## Overview of effective electron mass, effective hole mass, formation energy and band gap for crystals that contain selenium

Below are 13 crystals that contain selenium with their effective electron mass, effective hole mass, formation energy and band gap, as calculated in VASP with PBEsol.

```
crystal         structure  electron mass (mₑ)  hole mass (mₑ)  formation energy (eV/atom)  band gap (eV)
NaLiTaNbSe6            R3               0.429            0.39                      -0.714          0.384
Rb2AlInSe4          I-42m               0.237            0.60                      -0.986          2.100
Li2HgSiSe4           Aem2               0.228            0.90                      -0.705          1.697
TiHg4GeSe8             C2               0.173            0.89                      -0.343          0.692
ZnHgSiSe2S2            C2               0.172            0.35                      -0.474          1.007
Zn2Be3Cd2Se7          R3m               0.139            0.45                      -0.609          1.153
Ga2CdSe4              I-4               0.130            0.27                      -0.587          1.358
AlAgTeSe       I2_12_12_1               0.114            0.31                      -0.420          0.959
NaInCd2Se4          I-42m               0.113            0.29                      -0.652          0.897
Zn7CdTe4Se2S2          Pm               0.090            0.19                      -0.499          0.373
Zn2TeSe              P3m1               0.086            0.20                      -0.501          0.468
Cd3Se2S            Cmc2_1               0.073            0.23                      -0.578          0.708
Mg8Hg4Te7Se4S        P3m1               0.048            0.13                      -0.669          0.302
```

There is a rough trend that the effective hole mass is larger where the effective electron mass is larger. The trend breaks for NaLiTaNbSe6 and TiHg4GeSe8. NaLiTaNbSe6 has an effective electron mass of 0.429 mₑ and TiHg4GeSe8 one of 0.173 mₑ, yet the effective hole mass is 0.39 mₑ for NaLiTaNbSe6 and 0.89 mₑ for TiHg4GeSe8, so smaller for NaLiTaNbSe6. In terms of effective hole mass, Mg8Hg4Te7Se4S sits at the low end with 0.13 mₑ and Li2HgSiSe4 at the high end with 0.90 mₑ. TiHg4GeSe8 and ZnHgSiSe2S2 are a good example that a similar effective electron mass does not mean a similar effective hole mass: 0.173 mₑ and 0.172 mₑ, but 0.89 mₑ and 0.35 mₑ. As is usual for PBEsol, the band gaps here are likely smaller than measured values.